**Point defects in crystals that contain oxygen, calculated maximum gap near the Fermi level and maximum atomic spin moment**

The table lists maximum gap near the Fermi level and maximum atomic spin moment for 7 point defects in crystals that contain oxygen, calculated with MS2 in GPAW 26.7.0. Structures were relaxed beforehand with PBEsol.

```
crystal     crystal structure                        defect  max. gap near the Fermi level (eV)  max. spin moment of an atom (μB)
RbSn2P3O12                R-3    In-doped, cell of 36 atoms                                 4.0                             0.048
Si3GeO8                   P-4     N-doped, cell of 24 atoms                                 2.9                             0.294
ZrO2                   P2_1/c  Zr vacancy, cell of 23 atoms                                 2.6                             0.471
HfTi3O8                  P2/m                      12.5% Cl                                 2.2                             0.359
CsReO4               I4_1/amd    Mo-doped, cell of 24 atoms                                 3.8                             0.166
Hf2TiVO8                   Cm                       12.5% N                                 1.9                             0.000
KAlGeO4                  P31c                        25% Si                                 2.3                             0.180
```

The maximum gap near the Fermi level of In-doped RbSn2P3O12, 4.0 eV, is the largest in the table. That of Hf2TiVO8 with 12.5% N, 1.9 eV, is the smallest. Maximum atomic spin moment and maximum gap near the Fermi level are not clearly related here.